Crystals that contain fluorine: maximum zone-centre phonon frequency without LO shift and effective electron mass

The table lists the maximum zone-centre phonon frequency without LO shift and effective electron mass of 7 crystals that contain fluorine, calculated with PBE in VASP.

```
crystal,structure,"max. phonon at Γ, no LO shift (cm⁻¹)",electron mass (mₑ)
LiPF6,R-3,773.5,0.859
NaBF4,Cmcm,1058.7,0.638
PH4F,P6_3mc,2178.9,0.547
SrCaF4,R-3m,312.1,0.543
RbKCa2F6,Fm-3m,463.2,0.542
MgF2,Pbcn,501.7,0.523
CsRbClF,P4mm,171.9,0.466
```

Among these crystals, the maximum zone-centre phonon frequency without LO shift is highest for PH4F and lowest for CsRbClF, at 2178.9 cm⁻¹ and 171.9 cm⁻¹ respectively. On the whole, the maximum zone-centre phonon frequency without LO shift and the effective electron mass rise together: where the maximum zone-centre phonon frequency without LO shift is higher, the effective electron mass is mostly larger too. The trend does not hold everywhere. Compared with LiPF6, PH4F has a higher maximum zone-centre phonon frequency without LO shift (2178.9 cm⁻¹ against 773.5 cm⁻¹), but its effective electron mass is smaller (0.547 mₑ against 0.859 mₑ). Likewise, the effective electron mass of MgF2 is smaller than that of SrCaF4 (0.523 mₑ and 0.543 mₑ), even though MgF2 has a higher maximum zone-centre phonon frequency without LO shift (501.7 cm⁻¹ and 312.1 cm⁻¹).